## Crystals of three elements: calculated effective hole mass and effective electron mass

The effective hole mass and effective electron mass of 12 crystals of three elements have been calculated with rev-vdW-DF2, using Quantum ESPRESSO 7.5. The results are collected in the following table. The values of mean atomic mass were obtained from the formula, not from the calculations.

```
crystal	structure	hole mass (mₑ)	mean atomic mass (u)	electron mass (mₑ)
Sn2SeS	Pmc2_1	0.45	87.11	0.19
Ga2PBr	R3m	0.61	62.58	0.40
W2Te3Se	P-6m2	0.60	138.24	0.46
HfSnO3	R-3	0.59	69.04	0.94
W4SeS7	P3m1	0.89	86.56	0.57
Ga2PF	R3m	0.11	47.35	0.08
Ge3SnS4	Pm	0.44	58.10	0.25
AlB5N6	P-62m	0.92	13.76	1.00
CrWSe4	P-6m2	1.38	91.95	1.39
Sb4Se3S3	Pmc2_1	0.66	82.01	0.39
ZnSnTe2	R3m	0.28	109.82	0.32
Bi4Te3S3	R3m	0.68	131.49	0.21
```

For CrWSe4 an effective hole mass of 1.38 mₑ was obtained, the largest in the set, and for Ga2PF one of 0.11 mₑ, the smallest. Where the effective electron mass is larger, the effective hole mass is mostly larger too.

An exception is found in HfSnO3 and Bi4Te3S3: the effective electron mass of HfSnO3 is larger (0.94 mₑ against 0.21 mₑ), yet its effective hole mass is smaller (0.59 mₑ against 0.68 mₑ). Averaged over the 3 crystals that contain tungsten, the effective hole mass is 0.96 mₑ, while the remaining crystals average 0.53 mₑ.